## Maximum shift of a host atom, outward shift of the neighbours and defect formation energy of point defects in crystals that contain selenium

This entry collects maximum shift of a host atom, outward shift of the neighbours and defect formation energy of 10 point defects in crystals that contain selenium. We calculated everything with PET-OMat-S+D3(BJ), using UPET 0.3.1.

<table>
<tr><th>crystal</th><th>crystal structure</th><th>defect</th><th>max. shift of a host atom (Å)</th><th>mean outward shift of neighbours (Å)</th><th>defect formation energy (eV)</th></tr>
<tr><td>ZrHfSeS3</td><td>P3m1</td><td>Hf vacancy, cell of 23 atoms</td><td>1.07</td><td>0.2</td><td>6.5</td></tr>
<tr><td>TiSn3Se4S4</td><td>P3m1</td><td>Ti vacancy, cell of 47 atoms</td><td>1.13</td><td>0.3</td><td>4.9</td></tr>
<tr><td>Al2SeS</td><td>P-6m2</td><td>S vacancy, +1.5% biaxial strain in the (0001) plane, cell of 31 atoms</td><td>0.15</td><td>-0.1</td><td>4.1</td></tr>
<tr><td>Mo4SeS7</td><td>P3m1</td><td>Se vacancy, cell of 47 atoms</td><td>0.04</td><td>0.0</td><td>2.8</td></tr>
<tr><td>Ga4Se3S</td><td>R3m</td><td>Ga vacancy (site 3 of 4), cell of 31 atoms</td><td>1.20</td><td>-0.6</td><td>2.6</td></tr>
<tr><td>Ga2SeS</td><td>–</td><td>Se vacancy, sheet, cell of 35 atoms</td><td>0.36</td><td>-0.3</td><td>2.3</td></tr>
<tr><td>Cd3TeSeS</td><td>P3m1</td><td>Te-on-S antisite, −1.5% biaxial strain in the (0001) plane, cell of 24 atoms</td><td>0.39</td><td>0.2</td><td>0.7</td></tr>
<tr><td>TiSnSeS3</td><td>P3m1</td><td>Se-on-S antisite (site 1 of 6), cell of 36 atoms</td><td>0.06</td><td>0.1</td><td>0.4</td></tr>
<tr><td>SbSeI</td><td>Pnma</td><td>I-on-Se antisite, cell of 24 atoms</td><td>0.26</td><td>0.2</td><td>0.3</td></tr>
<tr><td>Cd2TeSe</td><td>R3m</td><td>Te-on-Se antisite, cell of 28 atoms</td><td>0.15</td><td>0.1</td><td>0.3</td></tr>
</table>

The outward shift of the neighbours of the Ti vacancy in TiSn3Se4S4 is largest in the table at 0.3 Å, while that of the Ga vacancy in Ga4Se3S is smallest at -0.6 Å. We see no clear connection between outward shift of the neighbours and maximum shift of a host atom for these crystals.